## Computed maximum shift of a host atom and density of states near the Fermi level across point defects in crystals that contain hafnium

Below are 14 point defects in crystals that contain hafnium. For each, the table gives maximum shift of a host atom and density of states near the Fermi level, calculated with r2SCAN+D3(BJ) in the unnamed plane-wave code.

```
crystal      crystal structure                                                defect  max. shift of a host atom (Å)  DOS within 0.4 eV of the Fermi level (states/eV per atom)
HfNb2SnS8                 P3m1                     Nb interstitial, cell of 49 atoms                            2.9                                                      0.346
Hf5Te3Se7                 P3m1            Te vacancy (site 1 of 3), cell of 44 atoms                            0.3                                                      0.290
Hf3TaSe6S2                P2/m                    Se-on-S antisite, cell of 36 atoms                            0.0                                                      0.292
HfTaTeSe3                   Pm  Hf vacancy (next to 3 Se and 3 Te), cell of 23 atoms                            0.3                                                      0.352
ZrHfTe2S2                 P3m1                          Hf vacancy, cell of 23 atoms                            0.4                                                      0.177
Hf2TeSeS2                 P3m1                     Li interstitial, cell of 25 atoms                            0.2                                                      0.276
Hf2Te3S                   C2/m     Hf-on-Te antisite (site 2 of 3), cell of 36 atoms                            0.4                                                      0.318
HfPtTe2Se2                P3m1                          Hf vacancy, cell of 23 atoms                            0.4                                                      0.297
Hf3CN2                  I4/mmm                     N-on-C antisite, cell of 30 atoms                            0.0                                                      0.227
Hf4TaTe4S6               P-3m1                      S interstitial, cell of 46 atoms                            0.4                                                      0.388
Hf2Pd             antifluorite                          Pd vacancy, cell of 23 atoms                            0.1                                                      1.181
CaMgHf2P4               P4/mmm                   Ca-on-Hf antisite, cell of 64 atoms                            0.2                                                      0.251
ZrHf2Nb2S10                 Cm            S vacancy (site 4 of 10), cell of 29 atoms                            0.3                                                      0.227
ZrHfTe2Se2                P3m1           Se vacancy (next to 3 Zr), cell of 23 atoms                            0.1                                                      0.316
```

Of all the crystals here, the Pd vacancy in Hf2Pd has the highest density of states near the Fermi level. Its value is 1.181 states/eV per atom. The lowest density of states near the Fermi level is that of the Hf vacancy in ZrHfTe2S2, 0.177 states/eV per atom. No clear link between maximum shift of a host atom and density of states near the Fermi level appears here.